## Survey of silicon vacancies with respect to maximum shift of a host atom and outward shift of the neighbours

Listed below are 8 silicon vacancies together with their maximum shift of a host atom and outward shift of the neighbours. Each value is the result of a PET-OMAD-S calculation performed in UPET.

| crystal | crystal structure | defect | max. shift of a host atom (Å) | mean outward shift of neighbours (Å) |
|---|---|---|---|---|
| Si2Pb | P3m1 | Si vacancy (site 1 of 8), cell of 35 atoms | 1.08 | -0.36 |
| Si3Ge | Cm | Si vacancy (site 2 of 9), cell of 23 atoms | 0.64 | -0.25 |
| SiGe3 | Cm | Si vacancy (site 1 of 3), cell of 35 atoms | 0.63 | -0.43 |
| Si5C | P3m1 | Si vacancy (site 2 of 5), cell of 23 atoms | 0.47 | -0.43 |
| TiTaSi4 | Amm2 | Si vacancy (site 2 of 4), cell of 29 atoms | 0.22 | -0.03 |
| WSi2 | I4/mmm | Si vacancy, cell of 26 atoms | 0.14 | 0.00 |
| HfTiSi4 | Amm2 | Si vacancy (site 3 of 4), cell of 29 atoms | 0.11 | -0.02 |
| Ni3PtSi4 | Amm2 | Si vacancy (6-fold site), cell of 31 atoms | 0.09 | 0.07 |

As a rule, the crystals whose outward shift of the neighbours is larger are those whose maximum shift of a host atom is smaller. The tendency is not without exceptions. One departure from the trend concerns the Si vacancy in Si3Ge and the Si vacancy in Si5C. With an outward shift of the neighbours of -0.25 Å, the Si vacancy in Si3Ge lies above the Si vacancy in Si5C at -0.43 Å, but its maximum shift of a host atom, 0.64 Å, is larger than that of the Si vacancy in Si5C, 0.47 Å.